Here we look at 9 crystals that contain germanium. Their Poisson's ratio, transverse speed of sound and formation energy were calculated in SevenNet 0.13.0 with SevenNet-0, and the table below shows the results.

\begin{tabular}{lrrrr}
\hline
crystal & structure & Poisson's ratio & transverse speed of sound (km/s) & formation energy (eV/atom) \\
\hline
CsRbGeF6 & F-43m & 0.329 & 1.3 & -2.7411 \\
PtIrGe2 & Pmn2\_1 & 0.408 & 1.4 & -0.4333 \\
Pd6Si2Ge & P-62c & 0.425 & 1.6 & -0.6349 \\
Zn2Ga2CdGeO8 & Cm & 0.387 & 2.5 & -1.5260 \\
CoRuSiGe & Pmn2\_1 & 0.355 & 2.5 & -0.4180 \\
ZrHfTiGeO8 & I-4 & 0.378 & 2.8 & -2.9345 \\
Co2SiGe & P2\_1 & 0.332 & 2.9 & -0.4132 \\
Ca3GeP & Pm-3m & 0.266 & 3.1 & -0.6654 \\
MgGeN2 & I-42d & 0.290 & 4.1 & -0.6058 \\
\hline
\end{tabular}

The formation energy is highest for Co2SiGe, at -0.4132 eV/atom, and lowest for ZrHfTiGeO8, at -2.9345 eV/atom. For this set of crystals, the formation energy neither rises nor falls in any recognisable way with the transverse speed of sound. If we split the table into the 3 crystals that contain silicon and the remaining ones, the mean formation energy is -0.4887 eV/atom for the first group and -1.4844 eV/atom for the second.